# Results for crystals of space group R3m: band gaps

For this table we calculated the band gaps of 8 crystals of space group R3m, using PBEsol as implemented in VASP. No calculation was needed for the mean atomic mass, because it is set by the formula of each crystal.

\begin{tabular}{lrr}
\hline
crystal & band gap (eV) & mean atomic mass (u) \\
\hline
BN & 4.24 & 12.41 \\
ZnS & 2.14 & 48.72 \\
GaAlAs2 & 0.82 & 61.64 \\
FeSi16 & 0.02 & 29.72 \\
InSb3 & 0.00 & 120.03 \\
Ga8Sb5As3 & 0.00 & 86.96 \\
SnSe2 & 0.00 & 92.22 \\
AlCo & 0.00 & 42.96 \\
\hline
\end{tabular}

There is a general trend in the table for the band gap to be smaller where the mean atomic mass is higher. The trend does not hold for ZnS and FeSi16. ZnS has a higher mean atomic mass than FeSi16 (48.72 u and 29.72 u). Its band gap of 2.14 eV is still larger than the 0.02 eV of FeSi16. A further case is GaAlAs2 compared with AlCo. Here GaAlAs2 has the higher mean atomic mass, 61.64 u against 42.96 u, and still its band gap (0.82 eV) is larger than that of AlCo (0.00 eV).